Values of band gap, effective electron mass and effective hole mass for 7 crystals that contain arsenic are given below. They were computed with SIESTA using AM05. Crystal structures were relaxed with r2SCAN before these calculations. The column for mean atomic mass is computed from the formula alone.

```json
[
  {"crystal": "BaHfAs2O8 (P-3m1)", "band gap (eV)": 3.82, "electron mass (mₑ)": 0.495, "mean atomic mass (u)": 49.5, "hole mass (mₑ)": 1.868},
  {"crystal": "Al4GaAsP4 (R3m)", "band gap (eV)": 1.36, "electron mass (mₑ)": 0.329, "mean atomic mass (u)": 37.6, "hole mass (mₑ)": 0.315},
  {"crystal": "Ga2InAsP2 (Cc)", "band gap (eV)": 0.98, "electron mass (mₑ)": 0.068, "mean atomic mass (u)": 65.2, "hole mass (mₑ)": 0.157},
  {"crystal": "ScAlGaInAs4 (Pm)", "band gap (eV)": 0.70, "electron mass (mₑ)": 0.087, "mean atomic mass (u)": 69.5, "hole mass (mₑ)": 0.143},
  {"crystal": "GaIn2AsP2 (Cc)", "band gap (eV)": 0.63, "electron mass (mₑ)": 0.047, "mean atomic mass (u)": 72.7, "hole mass (mₑ)": 0.119},
  {"crystal": "GaIn5As2P4 (P1)", "band gap (eV)": 0.46, "electron mass (mₑ)": 0.037, "mean atomic mass (u)": 76.5, "hole mass (mₑ)": 0.096},
  {"crystal": "In3AsP2 (Cc)", "band gap (eV)": 0.39, "electron mass (mₑ)": 0.030, "mean atomic mass (u)": 80.2, "hole mass (mₑ)": 0.079}
]
```

Ordering the table by band gap gives the same sequence as ordering it by effective hole mass, without exception. Effective hole mass: maximum 1.868 mₑ for BaHfAs2O8, minimum 0.079 mₑ for In3AsP2.